Calculated values of work function, surface energy and density of states near the Fermi level for films with (100) faces

The following table gives calculated values of the work function, surface energy and density of states near the Fermi level for 11 films with (100) faces. All calculations were carried out with r2SCAN in the unnamed code.

```
crystal          crystal structure    film  work function (eV)  surface energy (J/m²)  DOS within 0.2 eV of the Fermi level (states/eV per atom)
BaPtSi3(100)                  I4mm   6.6 Å               3.624                   0.89                                                       0.49
Nb8Sn(100)                  I4/mmm   9.8 Å               3.818                   2.62                                                       1.13
Hf2TiN3(100)                P2_1/m  16.2 Å               3.941                   2.64                                                       0.39
Ta6Nb(100)                    C2/m  10.3 Å               4.127                   2.74                                                       1.23
ThOsSi3(100)                  I4mm  12.6 Å               4.172                   1.60                                                       0.41
ThAu2Si2(100)               I4/mmm   4.3 Å               4.220                   1.19                                                       0.43
ThPt2B2C(100)               I4/mmm   3.8 Å               4.366                   1.90                                                       0.44
Al4CoNiRu2(100)             I4/mmm   4.2 Å               4.816                   2.39                                                       0.98
RuB2(100)                     Pmmn  14.3 Å               5.024                   2.70                                                       0.24
Ca2CuCl2O2(100)             I4/mmm   7.6 Å               5.095                   0.82                                                       0.26
Ni2PtRu3(100)                 Pmma   7.4 Å               5.098                   2.61                                                       1.58
```

The highest density of states near the Fermi level in the table was that of Ni2PtRu3(100), 1.58 states/eV per atom, and the lowest was that of RuB2(100), 0.24 states/eV per atom. Between the surface energy and the density of states near the Fermi level, no clear relation could be made out for these crystals. For Ta6Nb(100) and RuB2(100), the surface energy was almost the same (2.74 J/m² and 2.70 J/m²), while the density of states near the Fermi level was not (1.23 states/eV per atom and 0.24 states/eV per atom).